**Calculated elastic constant C11, band gap and Young's modulus for crystals of three elements**

Calculations with WC in Quantum ESPRESSO 7.5 gave the elastic constant C11, band gap and Young's modulus of 15 crystals of three elements, which are collected in the table.

| crystal | structure | C11 (GPa) | band gap (eV) | Young's modulus (GPa) |
|---|---|---|---|---|
| Sc3SnC | Pm-3m | 240.9 | 0.00 | 206.0 |
| Hg3PbTe4 | P-43m | 43.3 | 0.00 | 10.6 |
| HfRh3B | Pm-3m | 439.7 | 0.00 | 290.5 |
| LaRh3B | Pm-3m | 319.3 | 0.00 | 189.9 |
| Sc3PbC | Pm-3m | 228.4 | 0.00 | 195.6 |
| ZrFe2Sn | Heusler | 333.2 | 0.00 | 268.2 |
| VFeSb | half-Heusler | 307.9 | 0.33 | 168.8 |
| NbFeSb | half-Heusler | 338.5 | 0.53 | 223.1 |
| SrSnO3 | cubic perovskite | 307.8 | 1.26 | 234.3 |
| KCdF3 | cubic perovskite | 119.3 | 2.89 | 58.8 |
| SrZrO3 | cubic perovskite | 341.8 | 3.30 | 236.5 |
| KZnF3 | cubic perovskite | 135.6 | 3.65 | 94.1 |
| SrHfO3 | cubic perovskite | 367.2 | 3.77 | 257.1 |
| CsAlO2 | Fd-3m | 126.9 | 4.37 | 119.9 |
| NaLiCl2 | P4/mmm | 51.7 | 5.37 | 44.2 |

- In general, the elastic constant C11 is higher where the Young's modulus is higher.
- One departure from this concerns Sc3SnC and LaRh3B. Although the Young's modulus of Sc3SnC is higher, at 206.0 GPa against 189.9 GPa, its elastic constant C11 is lower, at 240.9 GPa against 319.3 GPa.
- The elastic constant C11 ranges from 43.3 GPa for Hg3PbTe4 to 439.7 GPa for HfRh3B.